Calculated transverse speed of sound, elastic constant C11 and Young's modulus of crystals that contain cadmium

Here we have 18 crystals that contain cadmium. For each one, the transverse speed of sound, elastic constant C11 and Young's modulus were calculated with PET-OMAD-S in UPET.

```json
[
  {"crystal": "Sr2InTlCd4", "structure": "R-3m", "transverse speed of sound (km/s)": 1.1, "C11 (GPa)": 53.2, "Young's modulus (GPa)": 25.15},
  {"crystal": "CdPb3Te4", "structure": "R-3m", "transverse speed of sound (km/s)": 1.4, "C11 (GPa)": 61.6, "Young's modulus (GPa)": 43.37},
  {"crystal": "CdSe", "structure": "zinc blende", "transverse speed of sound (km/s)": 1.6, "C11 (GPa)": 62.0, "Young's modulus (GPa)": 39.85},
  {"crystal": "ZnCdTe2", "structure": "R3m", "transverse speed of sound (km/s)": 1.8, "C11 (GPa)": 68.5, "Young's modulus (GPa)": 47.59},
  {"crystal": "CdS", "structure": "zinc blende", "transverse speed of sound (km/s)": 1.8, "C11 (GPa)": 72.1, "Young's modulus (GPa)": 45.37},
  {"crystal": "Cd2SnPb2Se5", "structure": "R3m", "transverse speed of sound (km/s)": 1.7, "C11 (GPa)": 80.3, "Young's modulus (GPa)": 58.82},
  {"crystal": "Zn2Cd2TeSe3", "structure": "R3m", "transverse speed of sound (km/s)": 1.8, "C11 (GPa)": 81.1, "Young's modulus (GPa)": 50.39},
  {"crystal": "Cd2Si", "structure": "antifluorite", "transverse speed of sound (km/s)": 1.5, "C11 (GPa)": 83.5, "Young's modulus (GPa)": 41.90},
  {"crystal": "Cd7Se2S5", "structure": "I-4m2", "transverse speed of sound (km/s)": 1.8, "C11 (GPa)": 84.4, "Young's modulus (GPa)": 43.02},
  {"crystal": "MgCdS2", "structure": "R3m", "transverse speed of sound (km/s)": 2.2, "C11 (GPa)": 85.9, "Young's modulus (GPa)": 46.21},
  {"crystal": "CdHgS2", "structure": "P-4m2", "transverse speed of sound (km/s)": 1.6, "C11 (GPa)": 86.4, "Young's modulus (GPa)": 43.48},
  {"crystal": "MgZnCd2S4", "structure": "P3m1", "transverse speed of sound (km/s)": 2.2, "C11 (GPa)": 86.7, "Young's modulus (GPa)": 52.72},
  {"crystal": "BeCd2Se3", "structure": "I-4m2", "transverse speed of sound (km/s)": 2.0, "C11 (GPa)": 88.0, "Young's modulus (GPa)": 55.88},
  {"crystal": "CdSe", "structure": "NiAs type", "transverse speed of sound (km/s)": 1.3, "C11 (GPa)": 89.1, "Young's modulus (GPa)": 34.81},
  {"crystal": "Zn4CdSe4S", "structure": "R3m", "transverse speed of sound (km/s)": 2.2, "C11 (GPa)": 98.8, "Young's modulus (GPa)": 66.55},
  {"crystal": "Zn2CdO3", "structure": "P3m1", "transverse speed of sound (km/s)": 2.2, "C11 (GPa)": 165.3, "Young's modulus (GPa)": 81.18},
  {"crystal": "GaIn3Cd2O8", "structure": "R-3m", "transverse speed of sound (km/s)": 2.4, "C11 (GPa)": 210.0, "Young's modulus (GPa)": 107.39},
  {"crystal": "CdNi3C", "structure": "Pm-3m", "transverse speed of sound (km/s)": 2.9, "C11 (GPa)": 344.0, "Young's modulus (GPa)": 200.66}
]
```

CdNi3C has the highest transverse speed of sound here, 2.9 km/s. Sr2InTlCd4 has the lowest, 1.1 km/s. Put the transverse speed of sound next to the Young's modulus. Where the transverse speed of sound is higher, the Young's modulus is mostly higher as well.

Compare MgCdS2 with Cd2SnPb2Se5. The transverse speed of sound is 2.2 km/s for MgCdS2 and 1.7 km/s for Cd2SnPb2Se5. The Young's modulus is 46.21 GPa for MgCdS2 and 58.82 GPa for Cd2SnPb2Se5. So here the trend breaks, since the Young's modulus of MgCdS2 is lower. Here is another exception. CdSe (zinc blende) has the higher transverse speed of sound, 1.6 km/s against 1.4 km/s for CdPb3Te4. Still, its Young's modulus is lower: 39.85 GPa against 43.37 GPa.